Here are the density, lattice parameter a and minimum direct gap of 12 crystals of space group R3, as obtained from r2SCAN+rVV10 calculations with the unnamed plane-wave code.

```
crystal        density (g/cm³)   a (Å)  minimum direct gap (eV)
LaSc2GaO6                  5.5  5.4232                    4.926
LaGaB2O6                   4.7  4.9515                    4.508
Lu4ScAl2GaO12              7.7  5.3161                    4.380
MgZnGe2O6                  5.7  4.9433                    3.954
ScAl2BiO6                  6.5  5.2145                    3.521
TiZn2GeO6                  5.9  5.0383                    3.353
AlIn3O6                    6.8  5.3171                    2.558
SnSb2O6                    5.8  5.5852                    2.529
Li2BiSbO6                  6.3  5.3225                    2.463
Li2BiPO6                   5.8  5.0369                    2.040
AlGa5P6                    3.9  6.6437                    1.876
PtIClO8                    5.1  4.9938                    0.518
```

The extremes of the density are Lu4ScAl2GaO12 at 7.7 g/cm³ and AlGa5P6 at 3.9 g/cm³. The density does not follow the minimum direct gap in any clear way across these crystals. Of these crystals, 3 contain scandium. Their mean density is 6.6 g/cm³, while the others have a mean of 5.6 g/cm³.